The table below lists the formation energy and volume per atom of 14 crystals that contain molybdenum. All values were calculated with rev-vdW-DF2 in VASP.

```
crystal	structure	formation energy (eV/atom)	volume per atom (Å³)
MoSnTe4	P2/m	-0.081	28.723
ReMo3Se8	Imm2	-0.541	20.407
MoSn3S8	Pm	-0.522	22.166
V2WMoSe8	P-6m2	-0.667	20.302
WMo3Se8	Pm	-0.546	21.020
MoO2	fluorite	-1.873	9.994
TiMoSnS6	Cm	-0.856	19.753
TiReMo2S8	P-6m2	-0.942	18.050
MoTeSe	P-6m2	-0.442	22.795
TaMoTeS3	P3m1	-0.901	20.195
TiPtMo2Te8	Pmm2	-0.322	25.796
W3MoS8	Pmm2	-0.988	17.949
HfMoTe2Se2	P-6m2	-0.712	24.875
MoSbI	P-6m2	0.178	24.189
```

At the two ends of the range in volume per atom are MoSnTe4, with 28.723 Å³, and MoO2, with 9.994 Å³. In most cases, a larger volume per atom goes together with a higher formation energy. A comparison of HfMoTe2Se2 with ReMo3Se8 runs against this tendency: HfMoTe2Se2 has a larger volume per atom (24.875 Å³ against 20.407 Å³), and yet its formation energy, -0.712 eV/atom, is lower than the -0.541 eV/atom of ReMo3Se8. The comparison of TiPtMo2Te8 with MoSbI gives a further counterexample. The volume per atom is larger for TiPtMo2Te8 (25.796 Å³) than for MoSbI (24.189 Å³), while the formation energy is lower for TiPtMo2Te8 (-0.322 eV/atom) than for MoSbI (0.178 eV/atom). The mean volume per atom is 24.477 Å³ for the 5 crystals that contain tellurium and 19.314 Å³ for all other entries.